Crystals that contain oxygen: volume per atom and density

For 12 crystals that contain oxygen, volume per atom and density were computed with PBEsol, using GPAW 26.7.0, and are collected below. The mean atomic mass follows from the formula alone and is not an output of the runs.

\begin{tabular}{lrrrr}
\hline
crystal & structure & mean atomic mass (u) & volume per atom (Å³) & density (g/cm³) \\
\hline
MgO2 & R-3m & 18.77 & 10.05 & 3.10 \\
SiO2 & P6\_222 & 20.03 & 14.02 & 2.37 \\
FeO & rock salt & 35.92 & 9.65 & 6.18 \\
CoO & WC type & 37.47 & 9.02 & 6.90 \\
CuO & P4\_2/mmc & 39.77 & 10.81 & 6.11 \\
CuO & WC type & 39.77 & 9.31 & 7.09 \\
RhO2 & fluorite & 44.97 & 9.61 & 7.77 \\
LiTaO3 & R3c & 47.18 & 10.57 & 7.41 \\
CdO2 & CdI2 type & 48.14 & 11.60 & 6.89 \\
SrO & rock salt & 51.81 & 16.90 & 5.09 \\
HfO2 & fluorite & 70.16 & 10.70 & 10.89 \\
BiO & R3m & 112.49 & 20.85 & 8.96 \\
\hline
\end{tabular}

There is a general tendency for a higher mean atomic mass to come with a higher density. Compared with CuO (WC type), SrO has a higher mean atomic mass, 51.81 u against 39.77 u, and nevertheless a lower density, 5.09 g/cm³ against 7.09 g/cm³.

Although the atoms of SrO are heavier than those of CuO (WC type), SrO is the less dense of the two. Its volume per atom of 16.90 Å³ against 9.31 Å³ accounts for this. Of all entries, HfO2 comes out with the highest density (10.89 g/cm³) and SiO2 with the lowest density (2.37 g/cm³).